### Crystals of four elements: density and minimum direct gap

For 6 crystals of four elements, the table gives the density and minimum direct gap that r2SCAN calculations in GPAW yield.

| crystal | structure | density (g/cm³) | minimum direct gap (eV) |
|---|---|---|---|
| K2CuSbCl6 | Fm-3m | 2.96 | 1.9 |
| GaCd2AgS4 | Pmn2_1 | 4.68 | 1.5 |
| YAlIn2O6 | R3 | 6.10 | 3.1 |
| CdHgTeS | Pmm2 | 6.47 | 0.2 |
| ZnHgTeS | R3m | 6.52 | 0.2 |
| ZnCdGe2O6 | R3 | 6.55 | 2.8 |

We find no clear pattern between the density and the minimum direct gap in these crystals. A similar density, 6.47 g/cm³ for CdHgTeS and 6.55 g/cm³ for ZnCdGe2O6, does not bring a similar minimum direct gap. The values are 0.2 eV and 2.8 eV. Of all entries, ZnCdGe2O6 has the highest density, at 6.55 g/cm³, and K2CuSbCl6 the lowest density, at 2.96 g/cm³.